This table brings together 7 nitrogen vacancies and their gap between filled and empty levels and maximum atomic spin moment. The numbers come from HSE06 calculations run in the unnamed code. Before these calculations, all structures were relaxed with PBEsol.

| crystal | crystal structure | defect | gap between filled and empty levels (eV) | max. spin moment of an atom (μB) |
|---|---|---|---|---|
| Ge3N4 | I-43d | N vacancy, cell of 27 atoms | 0.000 | 0.05 |
| AlGa3In2N6 | P3m1 | N vacancy (site 1 of 6), cell of 47 atoms | 0.000 | 0.03 |
| YSc2In2N5 | C2/m | N vacancy (next to 3 In, 1 Sc and 2 Y), cell of 29 atoms | 0.081 | 0.06 |
| BN | wurtzite | N vacancy, cell of 35 atoms | 0.706 | 0.20 |
| Mg3ZnSi4N8 | P1 | N vacancy (site 2 of 8), cell of 31 atoms | 1.022 | 0.07 |
| ZrHf2Si3N8 | P1 | N vacancy (site 1 of 8), cell of 27 atoms | 1.024 | 0.06 |
| TiSiN2O | Cc | N vacancy (next to 2 Si and 1 Ti), cell of 29 atoms | 1.348 | 0.35 |

A larger gap between filled and empty levels mostly goes with a larger maximum atomic spin moment here, although the trend is not strict. Not all crystals follow this pattern. The gap between filled and empty levels is larger for the N vacancy in ZrHf2Si3N8 (1.024 eV) than for the N vacancy in BN (0.706 eV), whereas the maximum atomic spin moment of the N vacancy in ZrHf2Si3N8 (0.06 μB) is smaller than that of the N vacancy in BN (0.20 μB). On average, the gap between filled and empty levels is 1.131 eV for the 3 crystals that contain silicon and 0.197 eV for the rest.